Table of ionisation energy, electron affinity and band gap for sheets that contain cadmium

The table below lists the calculated ionisation energy, electron affinity and band gap of 9 sheets that contain cadmium, obtained with HSE06@PBE in GPAW. The crystal structures used here had previously been relaxed with PBE+D3(BJ).

```
crystal                             form  ionisation energy (eV)  electron affinity (eV)  band gap (eV)
MgCdCl4                     single layer                   8.862                    3.28            5.6
CaCdCl4                     single layer                   9.022                    3.56            5.5
CdCl2                           5 layers                   8.902                    4.06            4.8
CaCdBr4                     single layer                   8.176                    3.65            4.5
CdI2      turned 180°, I over a deeper I                   6.819                    3.67            3.2
CdHgBr4                         2 layers                   7.736                    4.61            3.1
In2Cd2O5                    single layer                   8.871                    6.96            1.9
ZnCd3Se4                        3 layers                   6.321                    4.42            1.9
Cd2AsI                      single layer                   4.607                    3.61            1.0
```

As a rule, though not without exceptions, a larger band gap goes together with a higher ionisation energy in this table. Against the tendency, CdI2 combines a larger band gap than In2Cd2O5 (3.2 eV against 1.9 eV) with an ionisation energy that is lower (6.819 eV against 8.871 eV). Another exception appears with MgCdCl4 and CdCl2: MgCdCl4 has the larger band gap (5.6 eV against 4.8 eV), yet its ionisation energy is lower than that of CdCl2 (8.862 eV against 8.902 eV). Reading down the column, CaCdCl4 has the highest ionisation energy, 9.022 eV, and Cd2AsI the lowest, 4.607 eV. Splitting the table helps. For the 3 crystals that contain chlorine, the mean ionisation energy is 8.929 eV, and for the remaining ones it is 7.088 eV.